Table of formation energy, elastic constant C44 and mean nearest-neighbour distance for crystals of space group P-3m1

The formation energy, elastic constant C44 and mean nearest-neighbour distance in this table come from PET-OMAD-S calculations in UPET and cover 13 crystals of space group P-3m1.

| crystal | formation energy (eV/atom) | C44 (GPa) | mean nearest-neighbour distance (Å) |
|---|---|---|---|
| SiGe | 0.02 | 39.36 | 2.3932 |
| Mg3Bi2 | -0.24 | 15.45 | 2.9578 |
| ScIn2N3 | -0.57 | 86.89 | 2.2829 |
| Hf2TiN3 | -1.93 | 195.34 | 2.1907 |
| HfW2Mo3N6 | -0.67 | 258.53 | 2.1655 |
| KInBr2 | -1.23 | 10.73 | 3.2673 |
| WMoN2 | -0.51 | 296.52 | 2.1658 |
| TiNb2N3 | -1.45 | 188.75 | 2.1465 |
| Ti2VCN2 | -1.39 | 189.83 | 2.0859 |
| ZnSn2Se3 | -0.42 | 27.49 | 2.8165 |
| Cs2ScCuCl6 | -1.84 | 4.05 | 2.7066 |
| CaMg2SbAs | -0.82 | 35.20 | 2.8107 |
| CaSn2Sb2 | -0.28 | 13.23 | 3.0530 |

Sorting by mean nearest-neighbour distance puts the crystals roughly, but not exactly, in order of falling elastic constant C44. One exception is Mg3Bi2: its mean nearest-neighbour distance is larger than that of Cs2ScCuCl6 (2.9578 Å against 2.7066 Å), yet its elastic constant C44 is higher (15.45 GPa against 4.05 GPa).